Maximum zone-centre phonon frequency without LO shift, density and volume per atom of crystals of space group R3m

Calculation setup: rigid-ion Morse, code LAMMPS 22 Jul 2025. The table gives maximum zone-centre phonon frequency without LO shift, density and volume per atom for 10 crystals of space group R3m. Mean atomic mass is fixed by composition and is listed for reference, not as a result.

```
crystal,"max. phonon at Γ, no LO shift (cm⁻¹)",density (g/cm³),volume per atom (Å³),mean atomic mass (u)
Si2GeSnO8,1096,2.52,20.62,31.3
SiGeSn2O8,1038,2.73,23.59,38.8
Sc2O3,850,3.62,12.65,27.6
Mg3Al2O6,819,3.21,10.47,20.3
ScAlMgO4,796,3.53,10.76,22.9
MgTiO3,788,3.50,11.41,24.0
Mg4Zn3O7,722,5.16,9.32,29.0
CaZn3O4,707,4.74,13.16,37.5
MgZn4O5,697,5.17,11.74,36.6
ZnO,665,5.80,11.64,40.7
```

Of all entries, Si2GeSnO8 has the highest maximum zone-centre phonon frequency without LO shift, at 1096 cm⁻¹. ZnO has the lowest, at 665 cm⁻¹. There is an inverse tendency between maximum zone-centre phonon frequency without LO shift and density. Where the maximum zone-centre phonon frequency without LO shift is higher, the density is mostly lower. Sc2O3 goes against this: its maximum zone-centre phonon frequency without LO shift is higher than that of MgTiO3 (850 cm⁻¹ against 788 cm⁻¹), yet its density is higher (3.62 g/cm³ against 3.50 g/cm³). Mean maximum zone-centre phonon frequency without LO shift: 698 cm⁻¹ for the 4 crystals that contain zinc, 898 cm⁻¹ for the remaining ones. Whether every crystal listed can be made is not something these calculations tell you. Some are known only as calculated structures.